## Density, density of states near the Fermi level, maximum zone-centre phonon frequency without LO shift and volume per atom of crystals that contain silicon

Data: density, density of states near the Fermi level, maximum zone-centre phonon frequency without LO shift and volume per atom of 13 crystals that contain silicon, each value calculated in GPAW with PBE.

<table>
<tr><th>crystal</th><th>density (g/cm³)</th><th>DOS within 0.2 eV of the Fermi level (states/eV per atom)</th><th>max. phonon at Γ, no LO shift (cm⁻¹)</th><th>volume per atom (Å³)</th></tr>
<tr><td>PtSi (P4/nmm)</td><td>12.461</td><td>0.1</td><td>376</td><td>14.869</td></tr>
<tr><td>IrMoSi (half-Heusler)</td><td>10.477</td><td>0.8</td><td>286</td><td>16.709</td></tr>
<tr><td>RuWSi2 (Heusler)</td><td>10.445</td><td>0.9</td><td>308</td><td>13.556</td></tr>
<tr><td>OsSi (CsCl type)</td><td>14.004</td><td>0.1</td><td>236</td><td>12.943</td></tr>
<tr><td>MoSiC2 (R3m)</td><td>5.238</td><td>0.4</td><td>765</td><td>11.733</td></tr>
<tr><td>BaSi2 (CdI2 type)</td><td>4.158</td><td>0.3</td><td>388</td><td>25.758</td></tr>
<tr><td>LaPd2Si2 (I4/mmm)</td><td>7.308</td><td>0.5</td><td>360</td><td>18.537</td></tr>
<tr><td>SiSn (R-3m)</td><td>4.393</td><td>0.2</td><td>436</td><td>27.743</td></tr>
<tr><td>HfSiGe2 (Pm)</td><td>6.799</td><td>0.6</td><td>335</td><td>21.483</td></tr>
<tr><td>BaCaSi4 (P-3m1)</td><td>3.405</td><td>0.3</td><td>409</td><td>23.553</td></tr>
<tr><td>CoNiSi4 (P4/mmm)</td><td>4.873</td><td>0.2</td><td>411</td><td>13.060</td></tr>
<tr><td>LuCo2SiGe (I4mm)</td><td>8.793</td><td>0.6</td><td>402</td><td>14.865</td></tr>
<tr><td>LuSi2 (P6/mmm)</td><td>6.980</td><td>0.5</td><td>402</td><td>18.328</td></tr>
</table>

Crystals with a higher density mostly have a lower maximum zone-centre phonon frequency without LO shift. An exception: MoSiC2, with a higher density than BaSi2 (5.238 g/cm³ against 4.158 g/cm³), has a maximum zone-centre phonon frequency without LO shift of 765 cm⁻¹, which is higher than the 388 cm⁻¹ of BaSi2.